Calculations with PBE in VASP gave the work function, density of states near the Fermi level and surface energy of the 11 films with (11-20) faces that contain molybdenum listed here.

```
crystal,crystal structure,film,work function (eV),DOS within 0.2 eV of the Fermi level (states/eV per atom),surface energy (J/m²)
MoPH(11-20),P-6m2,4.5 Å,4.442,0.398,1.55
Zr3MoN4(11-20),P-6m2,6.2 Å,3.591,0.592,1.80
TiMoHN(11-20),R3m,4.4 Å,3.402,0.594,2.22
MoSi3C4(11-20),P3m1,7.8 Å,4.783,0.268,2.25
NbMo2CN2(11-20),P3m1,8.8 Å,4.277,0.414,2.51
HfMoC(11-20),P3m1,6.3 Å,3.352,0.723,2.72
TiMoC(11-20),P3m1,7.5 Å,3.531,0.790,2.95
MoB2(11-20),R-3m,6.0 Å,4.778,0.458,2.96
WMoC(11-20),R3m,4.5 Å,3.994,0.972,3.16
MoC(11-20),WC type,5.8 Å,4.239,0.575,3.31
W6Mo(11-20),R-3,11.9 Å,4.400,0.682,3.53
```

A larger work function generally went together with a lower density of states near the Fermi level. WMoC(11-20) was an exception when compared with TiMoHN(11-20). Its work function was larger, 3.994 eV against 3.402 eV, and yet its density of states near the Fermi level was higher, 0.972 states/eV per atom against 0.594 states/eV per atom.

The comparison of W6Mo(11-20) with Zr3MoN4(11-20) gave another exception. W6Mo(11-20) had the larger work function, at 4.400 eV against 3.591 eV, and yet its density of states near the Fermi level was higher, at 0.682 states/eV per atom against 0.592 states/eV per atom. The work function of MoPH(11-20) (4.442 eV) was close to that of W6Mo(11-20) (4.400 eV). Their density of states near the Fermi level, however, was clearly different, at 0.398 states/eV per atom and 0.682 states/eV per atom. WMoC(11-20) had the highest density of states near the Fermi level in the table (0.972 states/eV per atom), and MoSi3C4(11-20) had the lowest density of states near the Fermi level (0.268 states/eV per atom).